### Data for crystals of space group P3m1: calculated maximum zone-centre phonon frequency without LO shift, density, volume per atom and minimum optical phonon frequency

We calculated the maximum zone-centre phonon frequency without LO shift, density, volume per atom and minimum optical phonon frequency of 6 crystals of space group P3m1 with MACE-MPA-0. The calculations were run in MACE 0.3.16, and the results are collected in the table below.

```
crystal    max. phonon at Γ, no LO shift (cm⁻¹)  density (g/cm³)  volume per atom (Å³)  min. optical phonon at Γ (cm⁻¹)
Si3SnO8                                    1193            2.317                  19.8                          −207.25
Ge7Sn2C3                                    701            5.613                  19.3                            23.59
TaNb3N4                                     521            8.317                  12.9                            60.78
AlGa4InP6                                   419            3.834                  21.9                            43.02
In3SbAsP                                    293            5.167                  30.6                            33.20
YGaAs2                                      225            4.460                  28.7                            34.22
```

Of the crystals listed, In3SbAsP has the largest volume per atom, at 30.6 Å³, and TaNb3N4 has the smallest volume per atom, at 12.9 Å³. Broadly, the volume per atom moves against the maximum zone-centre phonon frequency without LO shift: a higher maximum zone-centre phonon frequency without LO shift mostly goes with a smaller volume per atom. One exception is Si3SnO8. Its maximum zone-centre phonon frequency without LO shift is higher than that of TaNb3N4 (1193 cm⁻¹ against 521 cm⁻¹), yet its volume per atom is larger (19.8 Å³ against 12.9 Å³). Where the table below lists a negative phonon frequency, read it as an imaginary frequency. The structure in that row is therefore not stable in this form.